Computed mean nearest-neighbour distance, elastic constant C33 and minimum optical phonon frequency for a set of crystals of space group P4/mmm that contain oxygen

The mean nearest-neighbour distance, elastic constant C33 and minimum optical phonon frequency given here for 12 crystals of space group P4/mmm that contain oxygen were obtained by calculation, with MACE-MPA-0 as the method and MACE 0.3.16 as the code. No calculation is needed for the mean atomic mass, since it follows from the formula alone.

| crystal | mean nearest-neighbour distance (Å) | mean atomic mass (u) | C33 (GPa) | min. optical phonon at Γ (cm⁻¹) |
|---|---|---|---|---|
| MgAl2PbO6 | 2.0292 | 38 | 210.4 | -158.9 |
| Ba2MnNiO6 | 2.1388 | 48 | 168.9 | -146.5 |
| CaIrSO2 | 2.2245 | 59 | 130.1 | -333.2 |
| Ta3NbO8 | 2.1419 | 64 | 489.7 | -170.1 |
| Ca2LiInO4 | 2.1526 | 33 | 116.0 | -187.2 |
| BaSrHfSnO6 | 2.2379 | 62 | 282.0 | 40.4 |
| ZrHgSeO2 | 2.3662 | 81 | 92.9 | -184.4 |
| NbGaPb2O6 | 2.1481 | 67 | 235.8 | -131.1 |
| Ba3Hf2TaO9 | 2.2552 | 73 | 296.2 | 64.6 |
| Eu2TiSnO6 | 2.1420 | 57 | 303.9 | -43.9 |
| CaRuSO2 | 2.2328 | 41 | 55.0 | -216.8 |
| Ba2CeSnO6 | 2.3041 | 63 | 195.7 | -58.2 |

Comparing the columns shows that a higher elastic constant C33 mostly accompanies a higher minimum optical phonon frequency, even if the pattern has exceptions. One exception is Ba2CeSnO6 compared with Ta3NbO8. Although the minimum optical phonon frequency of Ba2CeSnO6 is higher, at -58.2 cm⁻¹ against -170.1 cm⁻¹, its elastic constant C33 of 195.7 GPa is lower than the 489.7 GPa of Ta3NbO8. A mean elastic constant C33 of 100.4 GPa is found for the 3 crystals that contain calcium, and one of 252.8 GPa for the remaining crystals. Among all entries, Ta3NbO8 shows the highest elastic constant C33 and CaRuSO2 the lowest elastic constant C33, with values of 489.7 GPa and 55.0 GPa respectively. The workflow reports imaginary phonon frequencies as negative numbers, so any negative entry in the table indicates that the structure is unstable in this form.